# Results for zinc-doped crystals: substitution energy, change in volume per atom and distance to the site's neighbours

The substitution energy, change in volume per atom and distance to the site's neighbours of 11 zinc-doped crystals are listed below. They were computed with SevenNet, using SevenNet-l3i5.

```
crystal    crystal structure                      defect  substitution energy (eV)  change in volume (%)  mean distance to neighbours (Å)
AlGa2Sb3                P3m1  Zn-doped, cell of 24 atoms                     0.112                 −0.50                            2.658
Li2MnCoP2              P-4m2  Zn-doped, cell of 48 atoms                     0.746                  1.65                            2.466
Al3GaAs3P                R3m  Zn-doped, cell of 32 atoms                     0.239                 −0.08                            2.440
InAgSe2                I-42d  Zn-doped, cell of 32 atoms                    −0.709                 −0.46                            2.543
AlBN2                 Pmc2_1  Zn-doped, cell of 64 atoms                     2.204                  2.10                            1.999
Pd9Sn2Bi              P4/mmm  Zn-doped, cell of 24 atoms                     0.683                 −1.26                            2.834
MnB2                  P6/mmm  Zn-doped, cell of 24 atoms                     2.088                  3.25                            2.358
SiN2                    Pa-3  Zn-doped, cell of 48 atoms                     3.021                  0.85                            2.071
GaInSbAs                P3m1  Zn-doped, cell of 36 atoms                     0.010                 −0.16                            2.613
Hf4AlInC2              P-6m2  Zn-doped, cell of 32 atoms                     0.490                 −1.10                            3.209
Cu3Pt             Cu3Au type  Zn-doped, cell of 32 atoms                     0.428                 −0.57                            2.620
```

The change in volume per atom ranges from −1.26 % for Zn-doped Pd9Sn2Bi to 3.25 % for Zn-doped MnB2. In most cases, a larger distance to the site's neighbours goes with a smaller change in volume per atom. Zn-doped AlGa2Sb3 and Zn-doped Cu3Pt go against this tendency. The distance to the site's neighbours of Zn-doped AlGa2Sb3 is larger, 2.658 Å against 2.620 Å. Yet its change in volume per atom is larger, −0.50 % against −0.57 %. The 3 crystals that contain indium have a mean change in volume per atom of −0.57 %. For the others, the mean is 0.68 %.

The defects are neutral. Their energies are for atoms exchanged with the pure elements.